The values below are density and c-axis thermal expansion coefficient at 300 K of 11 crystals that contain copper, computed with PBEsol as implemented in VASP. Mean atomic masses are taken from the formulas, while all other values are calculated.

```
crystal	structure	density (g/cm³)	c-axis thermal expansion coefficient at 300 K (×10⁻⁶/K)	mean atomic mass (u)
AlCu	R-3m	5.641	9	45.3
TiAlCu	I4mm	5.435	8	46.1
BaSrCu4O4	I-4m2	5.856	-26	54.3
AlNiCu	P3m1	6.848	8	49.7
NiCuSb2	P-3m1	8.490	16	91.4
ScCu2	I4/mmm	6.533	11	57.3
NiCu	R-3m	9.424	13	61.1
CuW	P4/nmm	14.814	16	123.7
TiAlCu	P3m1	5.309	2	46.1
Al2CuIr	P-6m2	9.307	10	77.4
CuPt	WC type	15.966	14	129.3
```

Where the mean atomic mass is higher, the c-axis thermal expansion coefficient at 300 K is usually larger too. Against this tendency, BaSrCu4O4 combines a higher mean atomic mass than AlCu (54.3 u against 45.3 u) with a c-axis thermal expansion coefficient at 300 K that is smaller (-26 ×10⁻⁶/K against 9 ×10⁻⁶/K).